Below are 7 crystals of four elements. Their minimum direct gap, mean nearest-neighbour distance and minimum optical phonon frequency were computed at the PBEsol level with GPAW.

```
crystal,minimum direct gap (eV),mean nearest-neighbour distance (Å),min. optical phonon at Γ (cm⁻¹)
GePbSeS (R3m),0.17,2.78,46.3
Li3GaPbTe4 (P-43m),0.69,2.76,26.7
CsCuICl (P4/mmm),0.37,2.94,-129.7
GaBPN (P3m1),0.39,1.78,153.7
Hf2GeSnO8 (Cmm2),2.44,1.98,88.2
Ga2Cu2Se3S (C2),0.26,2.33,63.7
TiSnPb2O6 (R3m),2.65,2.07,-94.8
```

The highest minimum optical phonon frequency in the table belongs to GaBPN, at 153.7 cm⁻¹. The lowest belongs to CsCuICl, at -129.7 cm⁻¹. Next we compare the minimum optical phonon frequency with the mean nearest-neighbour distance. Crystals with a higher minimum optical phonon frequency mostly have a smaller mean nearest-neighbour distance. An exception to the trend: GePbSeS has a higher minimum optical phonon frequency than TiSnPb2O6 (46.3 cm⁻¹ against -94.8 cm⁻¹), but a larger mean nearest-neighbour distance (2.78 Å against 2.07 Å). Split the table into two groups. The 3 crystals that contain gallium have a mean minimum optical phonon frequency of 81.4 cm⁻¹. The others have a mean of -22.5 cm⁻¹. Look at the signs of the phonon frequencies in the table. A negative value marks an imaginary frequency. Such a frequency tells us that this form of the structure is not stable.